### Calculated band gaps of crystals of space group R-3c

For 13 crystals of space group R-3c, the table gives band gaps. The values come from SCAN calculations that I run in VASP. Before these calculations, PBE serves to relax the crystal structures. Unlike the other columns, the mean atomic mass follows directly from the formula.

| crystal | band gap (eV) | mean atomic mass (u) |
|---|---|---|
| Al2O3 | 6.588 | 20.39 |
| TiBO3 | 0.000 | 21.33 |
| VBO3 | 0.566 | 21.95 |
| Ti2O3 | 0.000 | 28.75 |
| GaF3 | 5.265 | 31.68 |
| Fe2O3 | 0.000 | 31.94 |
| AgNO3 | 1.942 | 33.97 |
| InBO3 | 3.162 | 34.73 |
| Ga2O3 | 2.916 | 37.49 |
| Y2O3 | 4.980 | 45.16 |
| LiBiO3 | 0.708 | 52.78 |
| Ba4HfO6 | 3.436 | 74.89 |
| HfPb4O6 | 1.742 | 100.30 |

Nearly the same mean atomic mass, 31.68 u for GaF3 and 31.94 u for Fe2O3, comes here with clearly different values of band gap: 5.265 eV and 0.000 eV. Sorting by mean atomic mass does not bring the band gap into any clear order in this set.